**Films with (110) faces: work function, surface energy and mean nearest-neighbour distance**

The table below lists the work function, surface energy and mean nearest-neighbour distance of 14 films with (110) faces, calculated with PBEsol in the unnamed code.

```
crystal        crystal structure    film  work function (eV)  surface energy (J/m²)  mean nearest-neighbour distance (Å)
YCu(110)               CsCl type   9.7 Å                 3.3                    1.2                                2.798
CoPd(110)                   Pmmm   8.5 Å                 5.1                    1.9                                2.463
NbVN2(110)                Cmc2_1   7.9 Å                 2.9                    3.3                                2.054
AlIr(110)              CsCl type  16.9 Å                 5.1                    2.0                                2.542
TiAlAg2(110)              P4/mmm   6.3 Å                 4.4                    1.4                                2.680
TaWMo2(110)              Heusler   9.0 Å                 4.7                    3.2                                2.667
Zn2NiCu(110)                Pmmm  10.4 Å                 4.8                    1.5                                2.489
Th3LaZn2(110)               Fmm2   4.8 Å                 3.3                    1.2                                2.935
Au(110)                      fcc   7.2 Å                 5.0                    1.2                                2.806
CoCu2(110)                I4/mmm   6.9 Å                 4.7                    2.1                                2.392
Hf2TiC3(110)              I4/mmm  11.3 Å                 4.3                    1.9                                2.192
Mn2NiPd(110)              P4/mmm   6.1 Å                 4.6                    1.9                                2.491
BeNi(110)              CsCl type   7.3 Å                 5.2                    2.6                                2.214
AgAu5(110)                  C2/m   8.2 Å                 4.9                    1.3                                2.763
```

The surface energy and the mean nearest-neighbour distance tend to run in opposite directions: where the surface energy is higher, the mean nearest-neighbour distance is usually smaller. Compare TaWMo2(110) and Hf2TiC3(110): the surface energy is 3.2 J/m² for TaWMo2(110) and 1.9 J/m² for Hf2TiC3(110), so TaWMo2(110) has the higher surface energy. Its mean nearest-neighbour distance, however, is larger: 2.667 Å against 2.192 Å.